Here are 11 crystals of four elements with their density, mean nearest-neighbour distance and formation energy. The values come from PBEsol calculations run in CP2K. Mean atomic mass comes from the formula alone, not from the calculations.

```
crystal       structure  mean atomic mass (u)  density (g/cm³)  mean nearest-neighbour distance (Å)  formation energy (eV/atom)
SrAl2Ge2O8          P-3                    32              3.6                                1.813                       −2.43
LaYAl2O6            R32                    38              5.9                                1.991                       −3.35
ZrHf2GeO8          P2/m                    54              7.6                                2.008                       −3.08
NbSnPb2O6          I4/m                    72              8.3                                2.156                       −1.71
CoPd3Si2Ge2          Pm                    72              8.2                                2.388                       −0.49
AlInAsP      I2_12_12_1                    62              4.2                                2.458                       −0.35
Bi4AsIO4           C2/m                   110              9.0                                2.492                       −0.78
WMoSiGe            P3m1                    95             10.3                                2.518                       −0.07
HfTi3Si2Ge2          Pm                    65              6.8                                2.556                       −0.72
GaIn2SbAs2        I-4m2                    95              5.5                                2.621                       −0.12
NbCoIrRu           Pmmm                   111             13.5                                2.670                       −0.29
```

Crystals with a higher formation energy mostly have a larger mean nearest-neighbour distance as well, though not in every case. CoPd3Si2Ge2 and Bi4AsIO4 go against this. CoPd3Si2Ge2 has the higher formation energy of the two (−0.49 eV/atom against −0.78 eV/atom), yet its mean nearest-neighbour distance is smaller: 2.388 Å against 2.492 Å. The mean nearest-neighbour distance runs from 1.813 Å for SrAl2Ge2O8 up to 2.670 Å for NbCoIrRu. One caveat: these calculations say nothing about whether every crystal here can be made, and some are known only on paper.